## Distance to the site's neighbours, maximum gap near the Fermi level and change in volume per atom of point defects in crystals that contain scandium

Ran 7 point defects in crystals that contain scandium in VASP 6.6.1 with r2SCAN. The table lists the resulting distance to the site's neighbours, maximum gap near the Fermi level and change in volume per atom.

```
crystal,crystal structure,defect,mean distance to neighbours (Å),max. gap near the Fermi level (eV),change in volume (%)
YSc2InN4,I-4m2,"Sn-doped, cell of 32 atoms",2.334,0.86,0.27
YSc4N5,Immm,12.5% Ti,2.184,0.28,-2.24
Sc2GaIn2N5,R3m,6.67% C,2.284,1.14,0.85
Sc3AlIn2N6,Cm,16.7% O,2.318,1.65,0.27
Sc2InN3,C2/m,16.7% C,2.334,0.44,1.87
Y2Sc2InN5,R3m,"Sn-doped, cell of 40 atoms",2.273,0.91,-0.46
Y3Sc4N7,R3m,11.1% Hf,2.251,0.41,-1.36
```

Largest value of change in volume per atom is for Sc2InN3 with 16.7% C (1.87 %). Smallest is for YSc4N5 with 12.5% Ti (−2.24 %). Distance to the site's neighbours and change in volume per atom tend to rise together here. There are exceptions. Compare Sn-doped YSc2InN4 and Sc2GaIn2N5 with 6.67% C. Sn-doped YSc2InN4 has the larger distance to the site's neighbours, 2.334 Å against 2.284 Å. But its change in volume per atom is smaller, 0.27 % against 0.85 %. Of these crystals, 4 contain yttrium. Their changes in volume per atom average −0.95 %, against 1.00 % for the others.